The table lists the maximum atomic spin moment and maximum gap near the Fermi level of 11 copper-doped crystals. All values were calculated with HSE06 in VASP 6.6.1. The structures used here were not relaxed with the same method. Their relaxation had been done with r2SCAN.

| crystal | crystal structure | defect | max. spin moment of an atom (μB) | max. gap near the Fermi level (eV) |
|---|---|---|---|---|
| Cd2HgF6 | P-3m1 | Cu-doped, cell of 36 atoms | 0.8 | 3.75 |
| MgTi2O5 | Cmcm | Cu-doped, cell of 48 atoms | 0.8 | 3.73 |
| Mg2ZnO3 | P-6m2 | Cu-doped, cell of 36 atoms | 0.7 | 3.33 |
| LaAlO3 | R-3c | Cu-doped, cell of 70 atoms | 1.1 | 2.71 |
| ZnSiN2 | Pna2_1 | Cu-doped, cell of 32 atoms | 0.7 | 2.48 |
| ZnAg2SiS4 | Pc | Cu-doped, cell of 32 atoms | 0.4 | 2.19 |
| ZnAg2SiO4 | Pc | Cu-doped, cell of 32 atoms | 0.8 | 2.11 |
| Mg2InSbN4 | Pmn2_1 | Cu-doped, cell of 32 atoms | 0.7 | 1.94 |
| MgH2 | rutile | Cu-doped, cell of 48 atoms | 0.5 | 1.61 |
| CdSe | zinc blende | Cu-doped, cell of 32 atoms | 0.3 | 0.81 |
| ZnHgTeSe | R3m | Cu-doped, cell of 28 atoms | 0.1 | 0.35 |

In most cases, the crystal with the larger maximum atomic spin moment also has the larger maximum gap near the Fermi level. Compare Cu-doped ZnAg2SiO4 with Cu-doped Mg2ZnO3. The maximum atomic spin moment is larger for Cu-doped ZnAg2SiO4 (0.8 μB against 0.7 μB). The maximum gap near the Fermi level is smaller for Cu-doped ZnAg2SiO4 (2.11 eV against 3.33 eV). This runs against the tendency.